**Mean nearest-neighbour distance and basal-plane lattice thermal conductivity at 300 K for a set of crystals that contain zinc**

Each row gives one of 6 crystals that contain zinc. The columns hold the mean nearest-neighbour distance and basal-plane lattice thermal conductivity at 300 K, as calculated with r2SCAN in the unnamed code.

```
crystal             mean nearest-neighbour distance (Å)  basal-plane lattice thermal conductivity at 300 K (W/(m K))
Zn2AlAgSe4 (I-42m)                               2.4430                                                          3.5
ZnCdO2 (P3m1)                                    2.0155                                                          7.4
Zn2InCuS4 (I-42m)                                2.3350                                                         13.1
MgZn3Se2S2 (P3m1)                                2.4026                                                         14.5
Zn5Se4S (R3m)                                    2.4142                                                         15.3
ZnBeS2 (I-42d)                                   2.1720                                                         20.0
```

Zn2AlAgSe4 has the largest mean nearest-neighbour distance in the table, at 2.4430 Å. ZnCdO2 has the smallest, at 2.0155 Å. The basal-plane lattice thermal conductivity at 300 K and the mean nearest-neighbour distance show no clear relation in this table.